# Results for crystals of space group I-4: elastic constant C12, mean nearest-neighbour distance and elastic constant C33

Calculations with PET-OMAD-S in UPET yield the elastic constant C12, mean nearest-neighbour distance and elastic constant C33 of 17 crystals of space group I-4, which the table collects.

| crystal | C12 (GPa) | mean nearest-neighbour distance (Å) | C33 (GPa) |
|---|---|---|---|
| SnPbS4 | 3.68 | 2.4309 | 33 |
| LiGaSnS4 | 10.69 | 2.3228 | 47 |
| AlGaHgTe4 | 17.61 | 2.6608 | 48 |
| Li2SnPbTe4 | 19.20 | 2.7906 | 30 |
| ZnAl2Te4 | 21.80 | 2.6362 | 51 |
| Li2AlGaSe4 | 25.16 | 2.4308 | 52 |
| InCdSbS4 | 26.44 | 2.5107 | 29 |
| AlHgBiTe4 | 30.78 | 2.7316 | 27 |
| Na2CuPS4 | 31.41 | 2.3008 | 27 |
| ZnIn2S4 | 31.48 | 2.3764 | 53 |
| Ge5SnPb4 | 32.98 | 2.6986 | 54 |
| LiIn2AgS4 | 38.12 | 2.4449 | 61 |
| CaMgW2S8 | 47.51 | 2.2978 | 41 |
| VInCd2As4 | 54.66 | 2.4578 | 69 |
| Zn2GeSnP4 | 57.26 | 2.3668 | 112 |
| BaCdWMoO8 | 59.69 | 1.9126 | 93 |
| VBi2SbO8 | 138.58 | 1.9131 | 163 |

A higher elastic constant C33 is, for the most part, accompanied by a higher elastic constant C12. AlGaHgTe4 and Na2CuPS4 depart from this pattern. The elastic constant C33 is higher for AlGaHgTe4 (48 GPa) than for Na2CuPS4 (27 GPa), yet the elastic constant C12 of AlGaHgTe4, at 17.61 GPa, is lower than the 31.41 GPa found for Na2CuPS4.